Results for point defects in crystals that contain niobium: change in volume per atom and density of states near the Fermi level

So far I have finished 8 point defects in crystals that contain niobium. The table shows their change in volume per atom and density of states near the Fermi level, all calculated with r2SCAN in the unnamed code.

```json
[
  {"crystal": "Nb2C", "crystal structure": "CdI2 type", "defect": "Ge-doped, cell of 27 atoms", "change in volume (%)": 3.7, "DOS within 0.4 eV of the Fermi level (states/eV per atom)": 0.5},
  {"crystal": "NbN", "crystal structure": "NiAs type", "defect": "Sn-doped, cell of 36 atoms", "change in volume (%)": 1.5, "DOS within 0.4 eV of the Fermi level (states/eV per atom)": 0.2},
  {"crystal": "Ta2NbW5", "crystal structure": "P2/m", "defect": "12.5% Hf", "change in volume (%)": 0.5, "DOS within 0.4 eV of the Fermi level (states/eV per atom)": 0.6},
  {"crystal": "TaNb3Al12", "crystal structure": "P2/m", "defect": "Ge-doped, cell of 32 atoms", "change in volume (%)": 0.0, "DOS within 0.4 eV of the Fermi level (states/eV per atom)": 0.2},
  {"crystal": "Nb3Te", "crystal structure": "Pm-3n", "defect": "6.25% Se", "change in volume (%)": -0.5, "DOS within 0.4 eV of the Fermi level (states/eV per atom)": 0.5},
  {"crystal": "Ta2Nb4C3", "crystal structure": "Cm", "defect": "W-doped, cell of 27 atoms", "change in volume (%)": -0.8, "DOS within 0.4 eV of the Fermi level (states/eV per atom)": 0.3},
  {"crystal": "Nb", "crystal structure": "bcc", "defect": "Mn-doped, cell of 54 atoms", "change in volume (%)": -0.8, "DOS within 0.4 eV of the Fermi level (states/eV per atom)": 1.3},
  {"crystal": "NbIr3", "crystal structure": "Cu3Au type", "defect": "16.7% Co", "change in volume (%)": -2.8, "DOS within 0.4 eV of the Fermi level (states/eV per atom)": 0.5}
]
```

Ge-doped Nb2C comes out with the largest change in volume per atom in the table, 3.7 %, while the smallest change in volume per atom, -2.8 %, belongs to NbIr3 with 16.7% Co. I looked for a trend between change in volume per atom and density of states near the Fermi level but found none that is clear in these data.